## Distance to the site's neighbours, change in volume per atom, maximum atomic spin moment and gap between filled and empty levels of point defects in crystals that contain lutetium

The table lists distance to the site's neighbours, change in volume per atom, maximum atomic spin moment and gap between filled and empty levels for 9 point defects in crystals that contain lutetium. All values were calculated with r2SCAN in VASP 6.6.1.

```
crystal    crystal structure                      defect  mean distance to neighbours (Å)  change in volume (%)  max. spin moment of an atom (μB)  gap between filled and empty levels (eV)
LuYTa2O8                  C2                     12.5% F                           2.1226                  0.92                             0.569                                       0.7
LuAl3O6                   R3  Hg-doped, cell of 40 atoms                           2.3058                  0.54                             0.129                                       0.0
LuScTa2O8                 P2  Mo-doped, cell of 24 atoms                           1.9910                 −0.54                             0.832                                       0.8
NaLuS2                  R-3m  Bi-doped, cell of 28 atoms                           3.0105                  3.71                             0.326                                       0.0
Lu4S5O                    C2                      20% As                           2.8664                  2.70                             0.334                                       0.4
LuAlO3                   R3c                    12.5% Cd                           2.1681                  6.30                             0.092                                       0.0
Lu3GaO6                  R-3  Pb-doped, cell of 40 atoms                           2.2745                  3.82                             0.267                                       0.4
LuAl2BiO6                 R3  Ge-doped, cell of 40 atoms                           2.1606                 −0.77                             0.324                                       1.0
LuVO4                 I4_1/a  Sn-doped, cell of 24 atoms                           2.2771                 −1.10                             0.131                                       0.0
```

As a rule, the entries with a larger gap between filled and empty levels are also those with a larger maximum atomic spin moment. The trend does not hold for Pb-doped Lu3GaO6 and Bi-doped NaLuS2. Although the gap between filled and empty levels of Pb-doped Lu3GaO6 is larger (0.4 eV versus 0.0 eV), its maximum atomic spin moment is smaller (0.267 μB versus 0.326 μB). Maximum atomic spin moment ranges from 0.092 μB for LuAlO3 with 12.5% Cd up to 0.832 μB for Mo-doped LuScTa2O8.